The numbers below are calculated, not measured: minimum direct gaps for 10 crystals that contain oxygen, obtained with PBE+D3(BJ) in ABINIT. The crystal structures were relaxed beforehand with PBEsol, not with the method used for these values. The mean atomic mass column needs no calculation at all, since the formula fixes it.

```
crystal     structure  mean atomic mass (u)  minimum direct gap (eV)
ZnO       zinc blende                    41                    0.759
SiGe3O8          Cmmm                    31                    2.272
AlInO3            R3c                    38                    2.507
MgZnO2           R-3m                    30                    2.971
LaIO           P4/nmm                    94                    3.271
LaClO          P4/nmm                    63                    4.044
Al2O3             R3m                    20                    4.233
Al2O3            C2/m                    20                    4.975
Li2Si2O5         Ccc2                    17                    5.426
Al2O3            R-3c                    20                    6.179
```

Of all the entries, ZnO has the smallest minimum direct gap (0.759 eV), while Al2O3 (R-3c) has the largest (6.179 eV). On the whole, minimum direct gap and mean atomic mass move in opposite directions here. Where the minimum direct gap is larger, the mean atomic mass is usually lower. For LaIO and SiGe3O8, the minimum direct gap is 3.271 eV and 2.272 eV, and the mean atomic mass is 94 u and 31 u. Here the crystal with the larger minimum direct gap has the higher mean atomic mass, against the tendency.